Tungsten vacancies in crystals that contain sulfur: calculated outward shift of the neighbours and maximum shift of a host atom

Here we give the outward shift of the neighbours and maximum shift of a host atom for 9 tungsten vacancies in crystals that contain sulfur. These are calculated values, obtained with GFN1-xTB in tblite 0.8.0.

| crystal | crystal structure | defect | mean outward shift of neighbours (Å) | max. shift of a host atom (Å) |
|---|---|---|---|---|
| NbW2MoS8 | P-6m2 | W vacancy, cell of 35 atoms | -0.03 | 0.318 |
| W3MoS8 | Imm2 | W vacancy (site 2 of 2), cell of 23 atoms | -0.01 | 0.352 |
| W4SeS7 | Cm | W vacancy (site 4 of 4), cell of 23 atoms | -0.01 | 0.356 |
| WS2 | P6_3/mmc | W vacancy, cell of 23 atoms | 0.01 | 0.096 |
| NbW3S8 | Pmm2 | W vacancy (site 2 of 3), cell of 23 atoms | 0.02 | 0.250 |
| WMoS4 | P-6m2 | W vacancy, +2% biaxial strain in the (0001) plane, cell of 23 atoms | 0.02 | 0.103 |
| W2SeS3 | P3m1 | W vacancy (next to 6 S), cell of 23 atoms | 0.02 | 0.104 |
| WSeS | C2/m | W vacancy (site 1 of 2), cell of 23 atoms | 0.03 | 0.501 |
| WMoSeS3 | P3m1 | W vacancy, cell of 23 atoms | 0.04 | 0.112 |

No clear relation between maximum shift of a host atom and outward shift of the neighbours shows up in this table. The W vacancy in WMoSeS3 has the largest outward shift of the neighbours in the set, at 0.04 Å, while the smallest outward shift of the neighbours belongs to the W vacancy in NbW2MoS8, at -0.03 Å.